Minimum direct gap and effective electron mass of crystals of space group R3

In this experiment 7 crystals of space group R3 were calculated with vdW-DF-cx in SIESTA, and their minimum direct gap and effective electron mass are set out below. No relaxation was performed at this stage. The structures had already been relaxed with PBEsol. The mean atomic mass is not a calculated result. It follows directly from the chemical formula.

| crystal | mean atomic mass (u) | minimum direct gap (eV) | electron mass (mₑ) |
|---|---|---|---|
| Ge3Sn3N8 | 49 | 0.776 | 0.142 |
| Si3Pb3N8 | 58 | 0.444 | 0.143 |
| Zn2GeSnO6 | 42 | 1.428 | 0.202 |
| Si3Ge3N8 | 30 | 3.111 | 0.391 |
| Al2SiSnO6 | 30 | 2.360 | 0.697 |
| HfAl2SnO6 | 45 | 3.007 | 0.784 |
| Hf3Si3N8 | 52 | 2.719 | 1.056 |

Of the crystals in the table, Hf3Si3N8 has the largest effective electron mass, at 1.056 mₑ, and Ge3Sn3N8 the smallest, at 0.142 mₑ. Sorting the table by effective electron mass shows the minimum direct gap increasing for the most part.

An exception is Hf3Si3N8: its effective electron mass is larger than that of Si3Ge3N8 (1.056 mₑ against 0.391 mₑ), yet its minimum direct gap is smaller (2.719 eV against 3.111 eV). The 3 crystals that contain germanium have a mean effective electron mass of 0.245 mₑ, the remainder one of 0.670 mₑ.